Using VASP, the change in volume per atom and maximum gap near the Fermi level of 17 point defects in crystals that contain tellurium were calculated with PBEsol. The results are tabulated below.

| crystal | crystal structure | defect | change in volume (%) | max. gap near the Fermi level (eV) |
|---|---|---|---|---|
| Pb2TeS | R-3m | P-doped, cell of 28 atoms | -2.37 | 0.4 |
| Pb5Te4Se | I4/mmm | 20% Sb | -1.90 | 0.2 |
| Mg2Cd4TeSe5 | P3m1 | Be-doped, cell of 48 atoms | -1.64 | 0.3 |
| MgZnTe2 | P-4m2 | As-doped, cell of 32 atoms | -1.50 | 1.4 |
| CdTe | zinc blende | Li-doped, cell of 32 atoms | -1.25 | 0.8 |
| Pb6Te5Se | P2/m | Sb-doped, cell of 24 atoms | -0.94 | 0.4 |
| AlGaAg2Te4 | I-4 | Zn-doped, cell of 32 atoms | -0.49 | 0.6 |
| MgZn4Te5 | R3m | Sb-doped, cell of 30 atoms | -0.25 | 1.0 |
| Cd4Te3Se | Amm2 | 6.25% Ga | -0.19 | 0.4 |
| MgTe | wurtzite | 12.5% Ga | -0.10 | 0.9 |
| Mg2Zn4Te3S3 | P3m1 | P-doped, cell of 36 atoms | 0.08 | 0.7 |
| ZnCd2Te3 | P3m1 | Hg-doped, cell of 24 atoms | 0.09 | 0.5 |
| MgCdTe2 | R3m | In-doped, −2% biaxial strain in the (0001) plane, cell of 28 atoms | 1.31 | 1.0 |
| ZnCdTe2 | R3m | 6.25% I | 1.97 | 0.6 |
| Zn2TeSe | P3m1 | 25% Al | 3.22 | 0.3 |
| MgZn2Te3 | P3m1 | La-doped, cell of 24 atoms | 3.30 | 1.1 |
| Zn5TeSe4 | I-4m2 | 20% Sb | 8.12 | 0.2 |

Among the listed crystals, 6 contain selenium. Their mean maximum gap near the Fermi level is 0.3 eV, compared with 0.8 eV for the rest. No consistent tendency links the maximum gap near the Fermi level to the change in volume per atom among the listed crystals.